Calculated outward shift of the neighbours and maximum shift of a host atom for point defects in crystals that contain tin

Calculations with rVV10 in the unnamed plane-wave code were carried out for 15 point defects in crystals that contain tin, and the resulting outward shift of the neighbours and maximum shift of a host atom are tabulated below.

| crystal | crystal structure | defect | mean outward shift of neighbours (Å) | max. shift of a host atom (Å) |
|---|---|---|---|---|
| GeSnO2 | P4/nmm | O vacancy (next to 4 Ge), cell of 31 atoms | −0.004 | 0.05 |
| Hf2TaSnS8 | P3m1 | Sn-on-Hf antisite (site 1 of 2), cell of 48 atoms | 0.047 | 0.06 |
| Ge3SnSe2S2 | Pm | Sn-on-Ge antisite (site 4 of 4), cell of 32 atoms | 0.082 | 0.11 |
| TiPt2SnSe8 | P3m1 | Sn-on-Pt antisite (site 1 of 2), cell of 36 atoms | 0.172 | 0.18 |
| PbSnS2 | Amm2 | Sn-on-S antisite (1-fold site), cell of 24 atoms | −0.191 | 0.19 |
| SnPbO2 | Pmm2 | O vacancy (next to 1 Pb and 3 Sn), cell of 23 atoms | −0.056 | 0.24 |
| GeSnSb4Te8 | R-3m | Te-on-Sb antisite (site 2 of 2), cell of 42 atoms | 0.034 | 0.26 |
| Ge3SnTe2Se2 | Pm | Te-on-Ge antisite (site 2 of 3), cell of 32 atoms | 0.085 | 0.37 |
| Ge2SnSb6Te9S3 | Cm | Te vacancy (site 6 of 6), cell of 41 atoms | −0.220 | 0.41 |
| WSnTeSeS2 | P3m1 | Se vacancy, cell of 23 atoms | 0.070 | 0.42 |
| Nb2Sn2SeS7 | P3m1 | S vacancy (site 6 of 7), cell of 35 atoms | 0.383 | 0.43 |
| GeSnSe2 | Pmn2_1 | Se vacancy (next to 3 Ge), cell of 31 atoms | −0.431 | 0.52 |
| GeSnTeSe | Pm | Se-on-Ge antisite (next to 1 Se and 2 Te), cell of 32 atoms | 0.318 | 0.60 |
| TaSn2Se4S2 | P3m1 | Se vacancy (site 3 of 4), cell of 35 atoms | −0.008 | 0.69 |
| SnPbTeSe2 | R3m | Pb vacancy, cell of 34 atoms | 0.715 | 0.79 |

The outward shift of the neighbours ranges from −0.431 Å for the Se vacancy in GeSnSe2 to 0.715 Å for the Pb vacancy in SnPbTeSe2. Sorting by the outward shift of the neighbours does not bring the maximum shift of a host atom into any recognisable order.